# A table of density and volume per atom for crystals of space group R-3m

Below are the density and volume per atom of 11 crystals of space group R-3m. They come from PET-OMAD-S+D3(BJ) calculations in UPET 0.3.1.

```
crystal   density (g/cm³)  volume per atom (Å³)
CsAsF6               3.87                17.252
ScAlN2               4.37                 9.501
ZrNCl                4.77                16.309
Mg3Zn2O5             5.07                 9.291
NaCoO2               5.22                 9.064
ScGaN2               5.89                10.051
InCuO2               6.53                13.381
ScInN2               6.75                11.557
ZnSnN2               8.11                10.853
Bi2TeSe2             8.29                28.185
MgHfN2               8.87                10.804
```

The volume per atom ranges from 9.064 Å³ for NaCoO2 to 28.185 Å³ for Bi2TeSe2. No clear trend connects the density with the volume per atom in this set.

The density follows from two quantities: the mean atomic mass and the volume per atom. Their ratio, in u per Å³, times 1.6605 gives the density in g/cm³. Consider ScAlN2 9.501 Å³, ScGaN2 10.051 Å³, ScInN2 11.557 Å³. Here one element is replaced by the next one down its group. Each step raises the volume per atom.